**Crystals of space group P4mm that contain oxygen: calculated effective electron mass, effective hole mass and minimum direct gap**

The following table summarizes calculated effective electron mass, effective hole mass and minimum direct gap for 6 crystals of space group P4mm that contain oxygen. The calculations employed r2SCAN as implemented in VASP 6.6.1. All calculations were performed on structures previously relaxed at the PBE level. The mean atomic mass is fixed by the chemical formula and therefore does not depend on the calculations.

```
crystal,mean atomic mass (u),electron mass (mₑ),hole mass (mₑ),minimum direct gap (eV)
HfTi2Ge3O9,42,0.656,0.80,2.732
Li2Pt4BiAsO8,75,0.428,0.59,1.217
Mg2TiSnO6,31,0.594,4.29,3.155
HfTi2Sn3O9,52,1.165,0.57,2.198
ZrTiGe2O6,38,0.438,0.71,3.165
ZrHfPb2O6,78,0.335,0.63,2.857
```

Among the crystals considered, Mg2TiSnO6 has the largest effective hole mass (4.29 mₑ), while HfTi2Sn3O9 has the smallest (0.57 mₑ). In general, the mean atomic mass is lower where the effective hole mass is larger, although the relation is not strict. A counterexample is given by ZrHfPb2O6 and HfTi2Sn3O9. With an effective hole mass of 0.63 mₑ, ZrHfPb2O6 exceeds HfTi2Sn3O9 (0.57 mₑ) in this respect, but its mean atomic mass, 78 u, is higher than the 52 u found for HfTi2Sn3O9. It should be borne in mind that such calculations do not indicate whether every crystal listed can be made. Some are known only on paper.